Table of volume per atom and density for elemental crystals

Calculations with PBE in the unnamed plane-wave code give the volume per atom and density of the 6 elemental crystals shown in the table.

```
crystal     volume per atom (Å³)  density (g/cm³)
Sb (Cmce)                  32.65             6.19
W (R-3m)                   16.57            18.43
Sc (fcc)                   24.77             3.01
Cd (fcc)                   22.85             8.17
Sb (P-6m2)                 34.04             5.94
Na (C2/m)                  36.93             1.03
```

Of the crystals listed, Na has the largest volume per atom (36.93 Å³) and W the smallest volume per atom (16.57 Å³). A larger volume per atom tends to go with a lower density. Sb (Cmce) departs from this: its volume per atom is larger than that of Sc (32.65 Å³ against 24.77 Å³), yet its density is higher (6.19 g/cm³ against 3.01 g/cm³). In Sb (Cmce) the mean atomic mass is 121.8 u, against 45.0 u in Sc. This difference makes Sb (Cmce) denser than Sc, even though its volume per atom is larger.